# Computed net spin moments per atom for crystals that contain oxygen

The following table presents calculated values of the net spin moments per atom for 9 crystals that contain oxygen. The calculations were performed in SIESTA with PBE. The calculations were performed on crystal structures that had first been relaxed with PBEsol. Whereas the other quantities were calculated, the mean atomic mass is fixed by the chemical formula.

```
crystal,mean atomic mass (u),net moment per atom (μB)
MnInO3 (Pnma),43.6,0.798
VCr2O6 (P-42_1m),27.9,0.556
LaVO3 (Imma),47.6,0.400
TiBO3 (R-3c),21.3,0.200
MnCoSn2O6 (R3),44.7,0.194
HfVO4 (P2_1/c),48.9,0.167
Ba2TiRuO6 (P4/mmm),52.0,0.000
TaVSe2O2 (Cmmm),70.3,0.000
Sr2CuWO6 (Fm-3m),51.9,0.000
```

In most cases, a larger net spin moment per atom is accompanied by a lower mean atomic mass. The tendency does not hold for MnInO3 and TiBO3. The net spin moment per atom is 0.798 μB for MnInO3 and 0.200 μB for TiBO3, but the mean atomic mass of MnInO3, 43.6 u, is higher than the 21.3 u of TiBO3.